Listed: bulk modulus and linear thermal expansion coefficient at 300 K of 14 crystals of space group P-43m. All values were calculated with PET-OMAD-S in UPET.

```
crystal      bulk modulus (GPa)  linear thermal expansion at 300 K (×10⁻⁶/K)
Si3C5                       232                                         3.07
Al3BN4                      223                                         3.45
Ga4AsN3                     132                                         4.09
B4AsN3                      264                                         4.36
In4As3P                      56                                         5.45
Ga3InAs4                     59                                         6.16
Zn4TeS3                      67                                         6.30
ZnBe3Te4                     55                                         7.16
NbCu3Se4                     37                                         9.76
Lu3YNi4Sb4                  105                                        11.97
Li4Al4Si3Ge                  64                                        12.53
Cu4I3Br                      49                                        15.06
Li4Mg3ZnAs4                  46                                        17.32
CaMg7Ge4                     46                                        17.56
```

- The highest bulk modulus in the table is found for B4AsN3 (264 GPa), the lowest for NbCu3Se4 (37 GPa).
- A higher bulk modulus tends to go with a smaller linear thermal expansion coefficient at 300 K, though not in every case.
- An exception is Lu3YNi4Sb4: its bulk modulus is higher than that of In4As3P (105 GPa against 56 GPa), yet its linear thermal expansion coefficient at 300 K is larger (11.97 ×10⁻⁶/K against 5.45 ×10⁻⁶/K).
- The tendency is also not followed by Li4Al4Si3Ge when compared with ZnBe3Te4. Although a higher bulk modulus is recorded for Li4Al4Si3Ge (64 GPa, against 55 GPa for ZnBe3Te4), its linear thermal expansion coefficient at 300 K of 12.53 ×10⁻⁶/K is larger than that of ZnBe3Te4, which is 7.16 ×10⁻⁶/K.
- A mean bulk modulus of 206 GPa is found for the 3 crystals that contain nitrogen, against 74 GPa for the rest.